Below, 10 crystals that contain copper are listed together with their Poisson's ratio and bulk modulus, which were obtained from MACE-MPA-0 calculations in MACE.

```
crystal       structure  Poisson's ratio  bulk modulus (GPa)
RbCuAgBr4      P4_2/mmc             0.28                15.7
CuSn4              Ccce             0.41                49.0
Al5Cu              P2/m             0.38                85.3
Ti2InCu          I4/mmm             0.32               104.3
YNi4Cu             Cmmm             0.29               135.9
Co3Cu3Sn2          R-3m             0.40               149.4
CoCu2         CdI2 type             0.31               149.6
AlGa2InCu2O8         Pm             0.38               160.2
Al2Ni2Cu3Pt3         Pm             0.33               162.8
AlCoNiCu          F-43m             0.39               164.8
```

In this set, the Poisson's ratio and the bulk modulus appear to be unrelated. Of all entries, CuSn4 has the highest Poisson's ratio, at 0.41, while RbCuAgBr4 has the lowest, at 0.28.